The following values are calculated, not measured: band gap and density for 6 crystals of space group I-42m, obtained with PBE in the unnamed plane-wave code.

```
crystal,band gap (eV),density (g/cm³)
ZnBe3Se4,2.7,4.5
AlIn3Sb4,0.0,5.1
Be3Te4,0.0,5.2
Ga4Sb3As,0.0,5.3
Ga3BiO4,0.0,6.6
CdHg3Se4,0.0,7.0
```

The density ranges from 4.5 g/cm³ for ZnBe3Se4 to 7.0 g/cm³ for CdHg3Se4. There is a general tendency for the band gap to be smaller in crystals whose density is higher, with some departures.